### Distance to the site's neighbours and change in volume per atom in point defects in crystals that contain gallium, computed values

We ran MACE-MPA-0 calculations in MACE for 11 point defects in crystals that contain gallium. The table shows the resulting distance to the site's neighbours and change in volume per atom.

```
crystal	crystal structure	defect	mean distance to neighbours (Å)	change in volume (%)
GaBP2	P-4m2	Fe-doped, cell of 32 atoms	2.20	-2.9
AlGaInSb3	Pmm2	Si-doped, cell of 24 atoms	2.51	-2.0
GaAs	wurtzite	12.5% Fe	2.40	-1.5
LaGaO3	R-3c	Al-doped, cell of 40 atoms	1.94	-1.0
Ga2CdO4	spinel	3.12% N	2.01	0.1
AlGa5N6	P3m1	C-doped, cell of 48 atoms	1.95	0.5
Al4GaN5	Imm2	10% C	1.94	0.7
Ti2GaCuO6	R3	Mn-doped, cell of 40 atoms	2.13	1.0
AlGa3P4	Amm2	Sn-doped, cell of 32 atoms	2.54	1.4
Mg3GaInO6	R3m	P-doped, cell of 33 atoms	2.36	3.5
Al2Ga3InN6	P3m1	Se-doped, cell of 36 atoms	2.46	4.1
```

Fe-doped GaBP2 has the smallest change in volume per atom of all entries. Se-doped Al2Ga3InN6 has the largest change in volume per atom. Knowing the distance to the site's neighbours of a crystal in this table does not help you guess its change in volume per atom.